**Formation energy and shear modulus in a set of crystals that contain bismuth**

I calculated the formation energy and shear modulus of 9 crystals that contain bismuth with SevenNet-l3i5 in SevenNet and list the results in the table below.

```
crystal,structure,formation energy (eV/atom),shear modulus (GPa)
MnCoBiSb3,Pm,-0.05,23.3
Ni6Bi5Sb,R32,-0.08,34.7
BaVBi2,I4/mmm,-0.35,13.7
BaMg2Bi2,P-3m1,-0.61,10.3
Bi8TeSe3O8,C2/m,-0.96,25.6
GaBiO3,Imma,-1.46,57.2
AlRuBi2O6,R-3,-1.48,50.7
K4TaBiSb2O12,I4/mmm,-1.69,94.5
Sr4NbBiO8,C2/m,-2.44,40.4
```

- MnCoBiSb3 shows the highest formation energy in the table, -0.05 eV/atom, while Sr4NbBiO8 shows the lowest, -2.44 eV/atom.
- Crystals with a higher formation energy tend to have a lower shear modulus.
- An exception is found for MnCoBiSb3 and BaMg2Bi2: the formation energy of MnCoBiSb3 is higher (-0.05 eV/atom against -0.61 eV/atom), yet its shear modulus is higher (23.3 GPa against 10.3 GPa).
- The 5 crystals that contain oxygen have a mean formation energy of -1.61 eV/atom, against -0.27 eV/atom for the rest.